For 16 crystals of two elements, we worked out the minimum direct gaps. The method was r2SCAN, and the program was GPAW. The table shows the values. The crystal structures were relaxed with PBE+D3(BJ) before these calculations. Unlike the other columns, the mean atomic mass is not calculated. It is taken from the formula.

| crystal | mean atomic mass (u) | minimum direct gap (eV) |
|---|---|---|
| SeF4 (P2_12_12_1) | 31.0 | 4.506 |
| Nb2O5 (C2/m) | 38.0 | 3.290 |
| GeS2 (Fdd2) | 45.6 | 2.716 |
| As2S3 (P-1) | 49.2 | 2.070 |
| GaS (P6_3/mmc) | 50.9 | 2.185 |
| CdCl2 (R-3m) | 61.1 | 4.259 |
| GaSe (P6_3mc) | 74.3 | 1.323 |
| WS2 (R3m) | 82.7 | 2.056 |
| InSe (P6_3/mmc) | 96.9 | 0.779 |
| GaTe (P-6m2) | 98.7 | 0.908 |
| HgS (P3_221) | 116.3 | 1.645 |
| InTe (P6_3/mmc) | 121.2 | 0.717 |
| BaI2 (Pnma) | 130.4 | 3.718 |
| Bi2Se3 (R-3m) | 131.0 | 0.396 |
| HgSe (P3_221) | 139.8 | 0.947 |
| Bi2Te3 (R-3m) | 160.2 | 0.457 |

There is a trend in the table. Crystals with a higher mean atomic mass tend to have a smaller minimum direct gap. The trend does not hold for BaI2 and GaSe. BaI2 has a mean atomic mass of 130.4 u and GaSe one of 74.3 u. Still, the minimum direct gap of BaI2 is larger: 3.718 eV against 1.323 eV. The minimum direct gap is largest for SeF4, at 4.506 eV. It is smallest for Bi2Se3, at 0.396 eV.